Calculated Poisson's ratio and minimum optical phonon frequency for crystals of four elements

Below are 9 crystals of four elements with their Poisson's ratio and minimum optical phonon frequency. All values were calculated with r2SCAN using VASP 6.6.1.

| crystal | Poisson's ratio | min. optical phonon at Γ (cm⁻¹) |
|---|---|---|
| Ba2TiSnO6 (Fm-3m) | 0.24 | 126.3 |
| Al4SbAs2P (Pmm2) | 0.25 | 75.3 |
| Al4SbAsP2 (P-42m) | 0.26 | 97.4 |
| In3SbAsP (Imm2) | 0.28 | 41.2 |
| Ba2BiAsO6 (Fm-3m) | 0.29 | 60.1 |
| CsSn2AsBr2 (P-6m2) | 0.32 | 36.8 |
| In3AgP2Te2 (P-4m2) | 0.33 | 25.9 |
| LaAlPbO4 (I4mm) | 0.34 | 55.2 |
| MgCd3Se2S2 (R3m) | 0.36 | 28.8 |

The Poisson's ratio and the minimum optical phonon frequency broadly run in opposite directions: crystals with a higher Poisson's ratio generally have a lower minimum optical phonon frequency. Compare LaAlPbO4 with CsSn2AsBr2: the Poisson's ratio is 0.34 against 0.32, so higher for LaAlPbO4, while the minimum optical phonon frequency of LaAlPbO4 is higher, 55.2 cm⁻¹ against 36.8 cm⁻¹. The highest Poisson's ratio belongs to MgCd3Se2S2 and the lowest Poisson's ratio to Ba2TiSnO6. The 3 crystals that contain antimony have a mean Poisson's ratio of 0.26, against 0.31 for the others.